Crystals that contain lanthanum and their calculated minimum direct gap and density

Calculations with PBE in VASP 6.6.1 give the minimum direct gap and density listed below for 16 crystals that contain lanthanum.

\begin{tabular}{lrrr}
\hline
crystal & structure & minimum direct gap (eV) & density (g/cm³) \\
\hline
KLaHf2O6 & I-42m & 4.0 & 7.6 \\
Cs2LiLaBr6 & Fm-3m & 3.8 & 4.0 \\
NaLaZr2O6 & Imm2 & 3.8 & 5.3 \\
La3ScO6 & Amm2 & 3.8 & 5.8 \\
La2ScInO6 & P2\_1/c & 3.5 & 6.3 \\
LaYSc2O6 & Pm & 3.5 & 5.0 \\
La3ScO6 & P3m1 & 3.5 & 6.0 \\
LaTiSbO6 & P312 & 3.0 & 5.4 \\
LaY2AlO6 & Cm & 2.9 & 5.2 \\
LaAuO2 & R-3m & 2.7 & 7.8 \\
Ba2LaNbO6 & Amm2 & 2.6 & 5.4 \\
LaH2Cl & P6/mmm & 2.5 & 3.5 \\
LiLaTi2O6 & I-42m & 2.1 & 4.9 \\
LaLuS3 & P2\_1/m & 1.9 & 5.5 \\
NaLaSn2O6 & I-42m & 1.7 & 6.2 \\
La2HgSnO6 & R-3 & 1.6 & 7.4 \\
\hline
\end{tabular}

Of all crystals listed, LaAuO2 has the highest density (7.8 g/cm³), while LaH2Cl has the lowest (3.5 g/cm³). No clear connection between the density and the minimum direct gap can be seen among these crystals. For La2ScInO6 and NaLaSn2O6, the density is nearly equal (6.3 g/cm³ and 6.2 g/cm³), while the minimum direct gap differs markedly (3.5 eV and 1.7 eV). Averaged over the 13 crystals that contain oxygen, the density is 6.0 g/cm³. For the remaining crystals the mean is 4.3 g/cm³. The densities obtained with PBE are usually slightly too low, because the volumes it gives are slightly larger than measured. Not all of the crystals considered here are necessarily accessible, since calculations of this kind do not decide that, and some exist only on paper.